The minimum direct gaps shown here were obtained from DD-r2SCANH calculations in VASP 6.6.1 for 6 crystals with the wurtzite structure. For the geometry, structures that had previously been relaxed with HSE06 were used. The column with the mean atomic mass was added from the formulas and was not an output of the calculations.

```
crystal  minimum direct gap (eV)  mean atomic mass (u)
CdSe                         1.9                  95.7
ZnTe                         2.4                  96.5
CdS                          2.5                  72.2
ZnO                          3.3                  40.7
ZnS                          3.8                  48.7
BN                          11.0                  12.4
```

When the crystals were compared, those with a higher mean atomic mass mostly had a smaller minimum direct gap. ZnTe and CdSe went against this. With 96.5 u, ZnTe had a higher mean atomic mass than CdSe, which had 95.7 u. Even so, the minimum direct gap of ZnTe, 2.4 eV, was larger than that of CdSe, 1.9 eV. At the top end, the minimum direct gap of BN was 11.0 eV. At the bottom end was CdSe, with a minimum direct gap of 1.9 eV.